Effective electron mass, band gap and effective hole mass of crystals of four elements

For 8 crystals of four elements, the effective electron mass, band gap and effective hole mass were calculated with PBEsol, using CP2K. The results are gathered in the table below. Before these calculations, the structures had been relaxed with another method, PBE. The mean atomic mass in the table is not a result of the calculations. It follows directly from the formula.

```json
[
  {"crystal": "Cs2CdSnI6", "structure": "P4/m", "mean atomic mass (u)": 126, "electron mass (mₑ)": 0.36, "band gap (eV)": 0.6, "hole mass (mₑ)": 0.3},
  {"crystal": "Cs2Pb2Br3Cl3", "structure": "P-4m2", "mean atomic mass (u)": 103, "electron mass (mₑ)": 0.23, "band gap (eV)": 1.7, "hole mass (mₑ)": 0.2},
  {"crystal": "ZnSn2PbO4", "structure": "I4mm", "mean atomic mass (u)": 72, "electron mass (mₑ)": 0.46, "band gap (eV)": 1.2, "hole mass (mₑ)": 0.9},
  {"crystal": "LaYAl2O6", "structure": "I-42m", "mean atomic mass (u)": 38, "electron mass (mₑ)": 0.58, "band gap (eV)": 3.5, "hole mass (mₑ)": 1.0},
  {"crystal": "Ti2SiSnO8", "structure": "I-4m2", "mean atomic mass (u)": 31, "electron mass (mₑ)": 1.15, "band gap (eV)": 2.2, "hole mass (mₑ)": 1.4},
  {"crystal": "YTlSeO", "structure": "Pmm2", "mean atomic mass (u)": 97, "electron mass (mₑ)": 0.43, "band gap (eV)": 0.4, "hole mass (mₑ)": 0.5},
  {"crystal": "ZnCdCo4O8", "structure": "F-43m", "mean atomic mass (u)": 39, "electron mass (mₑ)": 1.00, "band gap (eV)": 0.5, "hole mass (mₑ)": 3.8},
  {"crystal": "LaYSc2O6", "structure": "R32", "mean atomic mass (u)": 41, "electron mass (mₑ)": 0.79, "band gap (eV)": 3.9, "hole mass (mₑ)": 0.8}
]
```

The mean atomic mass and the effective electron mass tend to move in opposite directions: where the mean atomic mass is higher, the effective electron mass is mostly smaller. An exception is Cs2CdSnI6. Its mean atomic mass (126 u) is higher than that of Cs2Pb2Br3Cl3 (103 u), while its effective electron mass (0.36 mₑ) is larger than that of Cs2Pb2Br3Cl3 (0.23 mₑ).